## Results for tellurium vacancies: outward shift of the neighbours, maximum shift of a host atom and defect formation energy

This table holds calculated values of the outward shift of the neighbours, maximum shift of a host atom and defect formation energy for 15 tellurium vacancies, obtained with r2SCAN in VASP 6.6.1.

```
crystal      crystal structure                                                defect  mean outward shift of neighbours (Å)  max. shift of a host atom (Å)  defect formation energy (eV)
Al2TeSe                      –                   Te vacancy, sheet, cell of 35 atoms                                 -0.37                           0.47                         2.412
Zn3Cd3Te5Se               P3m1            Te vacancy (site 4 of 5), cell of 35 atoms                                 -0.65                           0.71                         2.569
MgCdTe2                   P3m1  Te vacancy (next to 3 Cd and 1 Mg), cell of 35 atoms                                 -0.19                           1.44                         3.037
Cd3TeSeS                  P3m1            Te vacancy (site 2 of 2), cell of 35 atoms                                 -0.38                           0.70                         2.270
Sb4Te3Se3                 C2/m            Te vacancy (3-fold site), cell of 29 atoms                                 -0.18                           0.71                         1.244
Ti5Te4                    I4/m                          Te vacancy, cell of 26 atoms                                  0.02                           0.14                         2.169
Li3TlTe3                 Pm-3m                          Te vacancy, cell of 27 atoms                                  0.21                           0.31                        -0.359
SrTe                 rock salt                          Te vacancy, cell of 31 atoms                                 -0.05                           0.05                         4.670
MgCd4Te2Se3                 Cm           Te vacancy (next to 4 Cd), cell of 29 atoms                                 -0.42                           0.80                         2.668
Ge4SnTe4S                  R3m            Te vacancy (site 4 of 4), cell of 29 atoms                                 -0.22                           0.52                         2.505
Cd5Te4S                    R3m            Te vacancy (site 4 of 4), cell of 29 atoms                                 -0.44                           0.92                         2.877
CdPbTeSe                   R3m                          Te vacancy, cell of 27 atoms                                 -0.12                           0.46                         1.881
Ge2SnTe2Se                P3m1            Te vacancy (6-fold site), cell of 23 atoms                                 -0.08                           0.55                         1.879
MgCdHgTe3                 Imm2  Te vacancy (next to 2 Cd and 2 Mg), cell of 29 atoms                                 -0.14                           0.90                         3.078
Pb2TeS                    R-3m                          Te vacancy, cell of 27 atoms                                 -0.11                           0.15                         2.428
```

The maximum shift of a host atom ranges from 0.05 Å for the Te vacancy in SrTe to 1.44 Å for the Te vacancy in MgCdTe2. In most cases, a crystal with a larger maximum shift of a host atom has a smaller outward shift of the neighbours.

An exception is the Te vacancy in MgCdTe2: its maximum shift of a host atom of 1.44 Å is larger than that of the Te vacancy in Zn3Cd3Te5Se (0.71 Å), while its outward shift of the neighbours of -0.19 Å is larger than that of the Te vacancy in Zn3Cd3Te5Se (-0.65 Å). Splitting the table, we find a mean maximum shift of a host atom of 1.05 Å for the 3 crystals that contain magnesium and of 0.47 Å for the rest. Only neutral defects appear, and the reference for exchanged atoms is the pure elements.